The following table holds band gap and volume per atom of 15 crystals of space group P3m1, as computed with r2SCAN+rVV10 in VASP 6.6.1.

```
crystal     band gap (eV)  volume per atom (Å³)
TiAsCl                1.0                 21.50
LiInTe2               0.7                 29.46
Zr2Sn2SeS7            0.7                 23.40
HgGeSe                0.0                 25.01
Ga3P2N                0.0                 17.07
WMo2Te4Se2            0.6                 24.70
Al4GaInN6             1.8                 11.33
AlGa2SbP2             0.2                 22.80
AlB3P2N2              0.0                 11.54
HfNbCN                0.0                 11.36
MgPbS2                1.4                 27.76
YAlO3                 3.6                 11.97
SnPBr                 0.9                 26.89
AlGa2BN4              3.0                  9.10
Si3SnPbC3             0.0                 15.08
```

The volume per atom and the band gap vary here without any clear connection. For the 5 entries that contain aluminium, the mean band gap comes to 1.7 eV. The other entries give 0.5 eV. Al4GaInN6 and HfNbCN have nearly the same volume per atom (11.33 Å³ and 11.36 Å³), but their band gap differs clearly: 1.8 eV against 0.0 eV.